# Calculated work function and mean nearest-neighbour distance for films that contain platinum

I ran PBE calculations in the unnamed plane-wave code for 8 films that contain platinum and collected their work function and mean nearest-neighbour distance in the table below.

| crystal | crystal structure | film | work function (eV) | mean nearest-neighbour distance (Å) |
|---|---|---|---|---|
| HfPtBi(110) | I4mm | 4.8 Å | 3.93 | 2.7355 |
| ZrPtSn(110) | half-Heusler | 13.6 Å | 4.10 | 2.7223 |
| Ga3InPt2(001) | – | 8 Å, In at the surface | 4.08 | 2.6183 |
| Al2GaPtRu2(100) | Cmmm | 8.5 Å | 4.81 | 2.5877 |
| Cu3AgPt(11-20) | R3m | 4.1 Å | 4.62 | 2.5296 |
| Pt2SiGe(100) | – | 8 Å, Ge at the surface | 4.92 | 2.4733 |
| Pt2Si3(0001) | P6_3/mmc | 6.1 Å | 4.21 | 2.4230 |
| PtSi(010) | Pnma | 7.3 Å | 4.86 | 2.3898 |

Work function and mean nearest-neighbour distance broadly move in opposite directions. Most crystals with a larger work function have a smaller mean nearest-neighbour distance. One exception is Al2GaPtRu2(100): its work function is larger than that of Pt2Si3(0001) (4.81 eV against 4.21 eV), yet its mean nearest-neighbour distance is larger (2.5877 Å against 2.4230 Å). No crystal in the table exceeds HfPtBi(110) in mean nearest-neighbour distance (2.7355 Å), and none falls below PtSi(010) (2.3898 Å).